Table of bulk modulus, elastic constant C33 and longitudinal speed of sound for crystals that contain cobalt

Listed below are 12 crystals that contain cobalt with their bulk modulus, elastic constant C33 and longitudinal speed of sound, all calculated with EAM using LAMMPS 22 Jul 2025.

<table>
<tr><th>crystal</th><th>structure</th><th>bulk modulus (GPa)</th><th>C33 (GPa)</th><th>longitudinal speed of sound (km/s)</th></tr>
<tr><td>FeCo2Pd</td><td>P-6m2</td><td>160</td><td>260.9</td><td>4.9</td></tr>
<tr><td>CoNiPt2</td><td>I-4m2</td><td>228</td><td>279.9</td><td>4.3</td></tr>
<tr><td>CoNi2Pt2</td><td>R3m</td><td>197</td><td>293.1</td><td>4.3</td></tr>
<tr><td>Fe3Co2</td><td>I4/mmm</td><td>184</td><td>224.2</td><td>5.8</td></tr>
<tr><td>Fe3Co2Pd</td><td>P-3m1</td><td>185</td><td>336.9</td><td>5.4</td></tr>
<tr><td>CoNiPt2</td><td>R-3m</td><td>222</td><td>325.8</td><td>4.3</td></tr>
<tr><td>Co2Ag</td><td>I4/mmm</td><td>152</td><td>175.7</td><td>4.8</td></tr>
<tr><td>Fe4CoPt5</td><td>P4/mmm</td><td>217</td><td>235.0</td><td>4.3</td></tr>
<tr><td>FeCo6Pt</td><td>P4/mmm</td><td>175</td><td>184.9</td><td>4.7</td></tr>
<tr><td>CoAg</td><td>P-3m1</td><td>141</td><td>227.9</td><td>4.6</td></tr>
<tr><td>Al3Co</td><td>R-3m</td><td>79</td><td>176.5</td><td>5.5</td></tr>
<tr><td>FeCoNi2</td><td>I-4m2</td><td>160</td><td>190.6</td><td>5.3</td></tr>
</table>

Of all entries, CoNiPt2 (I-4m2) has the highest bulk modulus (228 GPa) and Al3Co the lowest bulk modulus (79 GPa). In general, the bulk modulus is higher where the elastic constant C33 is higher. Fe3Co2Pd and CoNiPt2 (I-4m2) are one exception to this tendency: Fe3Co2Pd has the higher elastic constant C33 (336.9 GPa against 279.9 GPa), yet its bulk modulus is lower (185 GPa against 228 GPa). A similar exception appears for CoAg relative to FeCo6Pt. Its elastic constant C33 is higher (227.9 GPa against 184.9 GPa), while its bulk modulus is lower (141 GPa against 175 GPa). A similar elastic constant C33 does not imply a similar bulk modulus: Co2Ag and Al3Co have elastic constants C33 of 175.7 GPa and 176.5 GPa but bulk moduli of 152 GPa and 79 GPa.